# Table of crystals of space group P3m1 with transverse speed of sound, mean nearest-neighbour distance and elastic constant C33

The table lists the transverse speed of sound, mean nearest-neighbour distance and elastic constant C33 of 6 crystals of space group P3m1. All values were calculated with PBEsol in VASP.

| crystal | transverse speed of sound (km/s) | mean nearest-neighbour distance (Å) | C33 (GPa) |
|---|---|---|---|
| CdSnPbSe3 | 1.8 | 2.92 | 80.5 |
| Ag2ICl | 0.9 | 2.62 | 41.8 |
| AlInBiP | 2.1 | 2.51 | 109.0 |
| Hf2NbCN2 | 3.9 | 2.22 | 482.2 |
| TaWMoN3 | 3.7 | 2.18 | 742.9 |
| AlB2SbP2 | 4.3 | 2.12 | 257.8 |

CdSnPbSe3 has the largest mean nearest-neighbour distance, with 2.92 Å. AlB2SbP2 has the smallest, with 2.12 Å. Crystals with a larger mean nearest-neighbour distance mostly have a lower transverse speed of sound. An exception is CdSnPbSe3. Its mean nearest-neighbour distance of 2.92 Å is larger than the 2.62 Å of Ag2ICl. Its transverse speed of sound of 1.8 km/s is higher than the 0.9 km/s of Ag2ICl.